For 9 single layers we calculated the band gap and electron affinity with SCAN, using GPAW. The results are collected in the table below.

```
crystal	band gap (eV)	electron affinity (eV)
CuI	2.514	2.45
GaSe	2.443	3.60
GaS	2.852	3.61
GaTe	1.744	3.73
InTe	1.869	3.75
InCuTe2	0.946	3.86
AlS	2.442	3.91
InCuSe2	1.392	4.04
SnSe2	1.088	5.24
```

In most rows, a larger band gap is paired with a smaller electron affinity. Treat this as a tendency, not a rule. AlS and GaTe go against this tendency. The band gap of AlS (2.442 eV) is larger than that of GaTe (1.744 eV), yet its electron affinity (3.91 eV) is larger than the electron affinity of GaTe (3.73 eV). Of the crystals listed, SnSe2 has the largest electron affinity (5.24 eV) and CuI has the smallest electron affinity (2.45 eV). Splitting the table by whether the crystals contain selenium gives a mean electron affinity of 4.29 eV for those 3 crystals and 3.55 eV for the rest.